**A table of computed ionisation energy and band gap for sheets that contain indium**

The table lists 8 sheets that contain indium with their ionisation energy and band gap. We calculated these values with PBE+D3(BJ), using VASP.

| crystal | form | ionisation energy (eV) | band gap (eV) |
|---|---|---|---|
| InCuTe2 | 2 layers | 4.424 | 0.44 |
| InTe | parallel, Te over a hollow | 4.995 | 0.96 |
| In2S3 | turned 180°, S over S | 6.806 | 0.96 |
| LiInI2Br2 | single layer | 6.673 | 1.72 |
| InBr3 | 2 layers | 7.208 | 2.70 |
| InSb2Se4Br | single layer | 5.590 | 1.19 |
| InAgI4 | 2 layers | 5.542 | 0.60 |
| InS | parallel, S over S | 6.186 | 1.55 |

Among these crystals, the band gap is largest for InBr3 (2.70 eV). It is smallest for InCuTe2 (0.44 eV). A higher ionisation energy usually goes with a larger band gap in this set. An exception appears for In2S3 and InS. Their ionisation energies are 6.806 eV and 6.186 eV, so the ionisation energy of In2S3 is higher. Their band gaps are 0.96 eV and 1.55 eV, so the band gap of In2S3 is smaller. Averaged over the 3 crystals that contain bromine, the band gap is 1.87 eV. The other crystals give a mean of 0.90 eV.